**Computed band gap and effective electron mass of crystals that contain magnesium**

This table covers 11 crystals that contain magnesium. The columns give band gap and effective electron mass, calculated with PBE using FLEUR. Before these calculations, the structures had been relaxed with LDA.

\begin{tabular}{lrr}
\hline
crystal & band gap (eV) & electron mass (mₑ) \\
\hline
MgZnF4 (Cmmm) & 5.174 & 0.507 \\
Li6MgCl8 (Fm-3m) & 6.420 & 0.428 \\
Mg2SiGeO6 (R3) & 5.032 & 0.422 \\
Mg5ZnO6 (P-3m1) & 3.792 & 0.416 \\
CaMg4O5 (Immm) & 4.529 & 0.364 \\
Mg4ZnO5 (Immm) & 3.556 & 0.349 \\
Mg4HgO5 (Immm) & 0.943 & 0.335 \\
Mg2ZnO3 (P-3m1) & 3.403 & 0.326 \\
MgZnGe2O6 (R3) & 3.269 & 0.296 \\
KMgSb (P4/nmm) & 1.342 & 0.277 \\
MgHgS2 (R3m) & 0.853 & 0.119 \\
\hline
\end{tabular}

The effective electron mass ranges from 0.119 mₑ for MgHgS2 to 0.507 mₑ for MgZnF4. On the whole, the band gap follows the effective electron mass upward. One exception involves Mg4HgO5 and MgZnGe2O6. Of the two, Mg4HgO5 has the larger effective electron mass, 0.335 mₑ to 0.296 mₑ. Its band gap, at 0.943 eV, is smaller than the 3.269 eV of MgZnGe2O6.